For 8 films with (110) faces we give the mean nearest-neighbour distance, surface energy and work function. All values were computed with revPBE using SIESTA.

```
crystal          crystal structure    film  mean nearest-neighbour distance (Å)  surface energy (J/m²)  work function (eV)
BP(110)                zinc blende   4.8 Å                                 1.95                   1.88                5.76
TiN(110)                 rock salt   7.4 Å                                 2.04                   2.65                2.63
LaMgAlAu(110)                F-43m  12.7 Å                                 3.01                   0.82                3.01
PdSn4(110)                    Ccce   8.6 Å                                 2.78                   0.45                3.94
TiZn2Ni2Au(110)               P4mm   8.4 Å                                 2.52                   1.57                3.86
AlNi(110)                CsCl type   4.1 Å                                 2.50                   1.73                4.45
LiAg(110)                CsCl type  11.2 Å                                 2.75                   0.63                3.17
W(110)                         bcc   4.5 Å                                 2.63                   3.18                4.26
```

The largest mean nearest-neighbour distance belongs to LaMgAlAu(110) (3.01 Å) and the smallest to BP(110) (1.95 Å). The mean nearest-neighbour distance tends to fall as the surface energy rises. W(110) and BP(110) go against this: W(110) has the higher surface energy (3.18 J/m² against 1.88 J/m²), yet its mean nearest-neighbour distance is larger (2.63 Å against 1.95 Å).